The table lists the mean nearest-neighbour distance, band gap and effective hole mass of 10 crystals of space group Amm2 that contain phosphorus, as calculated with PBEsol in VASP 6.6.1. Mean atomic masses are taken from the chemical formula and are not results of the calculations.

```
crystal,mean nearest-neighbour distance (Å),mean atomic mass (u),band gap (eV),hole mass (mₑ)
SnPN3,1.7245,38.34,1.37,0.9
Ag5PS4I2,2.3641,79.36,0.99,0.9
Al3GaP4,2.3645,34.32,1.45,0.3
Ga8As5P3,2.3918,64.08,0.88,0.1
Al8As5P3,2.4050,42.71,1.25,0.3
AlGa3As3P,2.4092,61.49,0.87,0.1
AlGaIn2AsP3,2.4322,61.77,0.71,0.2
GaIn3P4,2.4526,67.26,0.54,0.1
Ca8Bi3PO2,2.6282,72.18,0.89,0.2
BaNa3Sr2P3,2.9966,52.72,1.15,0.3
```

Where the band gap is larger, the effective hole mass is usually larger too. An exception is Al3GaP4: its band gap is larger than that of Ag5PS4I2 (1.45 eV against 0.99 eV), yet its effective hole mass is smaller (0.3 mₑ against 0.9 mₑ). Al3GaP4 has the largest band gap of the table, 1.45 eV, and GaIn3P4 the smallest, 0.54 eV.